**Films that contain sulfur: band gap and surface energy**

Here 13 films that contain sulfur appear with their band gap and surface energy, each computed with PBEsol using GPAW 26.7.0.

<table>
<tr><th>crystal</th><th>crystal structure</th><th>film</th><th>band gap (eV)</th><th>surface energy (J/m²)</th></tr>
<tr><td>Zn2BeS3(11-20)</td><td>P3m1</td><td>5.5 Å</td><td>2.29</td><td>0.566</td></tr>
<tr><td>LiAlS2(11-20)</td><td>R3m</td><td>11.3 Å</td><td>2.16</td><td>0.351</td></tr>
<tr><td>HfSO(001)</td><td>P2_13</td><td>8.4 Å</td><td>2.11</td><td>1.636</td></tr>
<tr><td>BPS4(100)</td><td>I-4</td><td>7.9 Å</td><td>2.08</td><td>0.593</td></tr>
<tr><td>YS2(010)</td><td>C2/m</td><td>4.3 Å</td><td>2.06</td><td>0.664</td></tr>
<tr><td>ZnHgS2(11-20)</td><td>P3m1</td><td>7.9 Å</td><td>1.57</td><td>0.258</td></tr>
<tr><td>HfSnS4(100)</td><td>P2_1</td><td>6.2 Å</td><td>1.48</td><td>0.276</td></tr>
<tr><td>Cd4Te2SeS(010)</td><td>Cm</td><td>8.8 Å</td><td>1.37</td><td>0.264</td></tr>
<tr><td>CdS2(001)</td><td>Pa-3</td><td>6.3 Å</td><td>1.16</td><td>0.278</td></tr>
<tr><td>CdSiCS(11-20)</td><td>P3m1</td><td>6.7 Å</td><td>1.00</td><td>0.593</td></tr>
<tr><td>Sc2GeS4(100)</td><td>I-4m2</td><td>7.8 Å</td><td>0.59</td><td>0.446</td></tr>
<tr><td>NbS(11-20)</td><td>WC type</td><td>8.2 Å</td><td>0.00</td><td>1.577</td></tr>
<tr><td>ScS(110)</td><td>rock salt</td><td>9.1 Å</td><td>0.00</td><td>1.176</td></tr>
</table>

Compare HfSO(001) and BPS4(100): similar band gaps (2.11 eV, 2.08 eV), clearly different surface energies (1.636 J/m², 0.593 J/m²). Sorting by the band gap leaves the surface energy without any clear pattern.